Calculated cohesive energies of crystals of two elements

For 8 crystals of two elements, the cohesive energies were computed with r2SCAN+D4 using the unnamed plane-wave code, and the results are collected in the following table. The mean atomic mass listed for each crystal is fixed by its formula rather than computed.

| crystal | mean atomic mass (u) | cohesive energy (eV/atom) |
|---|---|---|
| TeO2 (P2_12_12_1) | 53.2 | 3.80 |
| SiF4 (I-43m) | 20.8 | 5.06 |
| Li2O (antifluorite) | 10.0 | 4.01 |
| CsCl (CsCl type) | 84.2 | 3.29 |
| SrF2 (fluorite) | 41.9 | 5.47 |
| CoAl (CsCl type) | 43.0 | 4.84 |
| BeF2 (P3_121) | 15.7 | 5.39 |
| Na2Te (antifluorite) | 57.9 | 2.64 |

The cohesive energies range from 2.64 eV/atom for Na2Te to 5.47 eV/atom for SrF2. An inverse relation between cohesive energy and mean atomic mass is observed: a higher cohesive energy mostly goes with a lower mean atomic mass.

This does not hold for SrF2 compared with Li2O. With a higher cohesive energy, 5.47 eV/atom versus 4.01 eV/atom, SrF2 nonetheless has a higher mean atomic mass, 41.9 u versus 10.0 u. A mean cohesive energy of 5.31 eV/atom is obtained for the 3 crystals that contain fluorine, compared with 3.72 eV/atom for the others.